## Formation energy and lattice parameter a of crystals of space group Pc

We report the formation energy and lattice parameter a of 7 crystals of space group Pc, calculated at the MACE-MPA-0+D3(BJ) level with MACE.

```
crystal      formation energy (eV/atom)  a (Å)
NaLiNb2Br12                       -1.32   6.57
HfTiO4                            -3.50   4.96
SiGeO4                            -2.40   5.04
MgZnCd2Se4                        -0.76   6.92
ZnAg2SiO4                         -1.56   5.55
HfGeO4                            -2.80   4.87
ZnAg2SiSO3                        -1.31   5.73
```

The lattice parameter a and the formation energy broadly rise together: where the lattice parameter a is larger, the formation energy is mostly higher. Compare NaLiNb2Br12 and ZnAg2SiSO3: the lattice parameter a is larger for NaLiNb2Br12 (6.57 Å against 5.73 Å), while the formation energy of NaLiNb2Br12 is lower (-1.32 eV/atom against -1.31 eV/atom). HfTiO4 and SiGeO4 have nearly the same lattice parameter a (4.96 Å and 5.04 Å) but clearly different formation energies (-3.50 eV/atom and -2.40 eV/atom). Among these crystals, MgZnCd2Se4 has the highest formation energy (-0.76 eV/atom) and HfTiO4 the lowest (-3.50 eV/atom).